# Band gap and effective electron mass of crystals of space group Pmm2

The table lists the band gap and effective electron mass of 14 crystals of space group Pmm2, calculated with PBE in VASP 6.6.1. We take the crystal structures from an earlier relaxation with PBEsol.

| crystal | band gap (eV) | electron mass (mₑ) |
|---|---|---|
| Zn3HgTe3S | 0.59 | 0.064 |
| Sr2ZrPbO6 | 1.07 | 0.302 |
| Zn4TeSe2S | 1.16 | 0.114 |
| Mg3HgTe3S | 1.16 | 0.161 |
| TiSnPb2O6 | 2.20 | 0.597 |
| ZrHfPb2O6 | 2.23 | 0.329 |
| NaLiTa2O6 | 2.25 | 0.474 |
| Ba2HfTiO6 | 2.41 | 1.786 |
| HfSnPb2O6 | 2.43 | 0.344 |
| Sr2HfTiO6 | 2.49 | 1.797 |
| Sr2LaTaO6 | 2.51 | 0.525 |
| BaHf2PbO6 | 3.58 | 0.966 |
| Sr2ZrHfO6 | 3.58 | 0.589 |
| ZrHf3O8 | 4.47 | 0.858 |

The effective electron mass peaks at 1.797 mₑ for Sr2HfTiO6 and bottoms out at 0.064 mₑ for Zn3HgTe3S. A larger band gap tends to go with a larger effective electron mass.

HfSnPb2O6 and TiSnPb2O6 go against this tendency: HfSnPb2O6 has the larger band gap (2.43 eV against 2.20 eV), yet its effective electron mass is smaller (0.344 mₑ against 0.597 mₑ). Nearly equal band gaps, 2.41 eV for Ba2HfTiO6 and 2.43 eV for HfSnPb2O6, come with effective electron masses that differ clearly, 1.786 mₑ and 0.344 mₑ.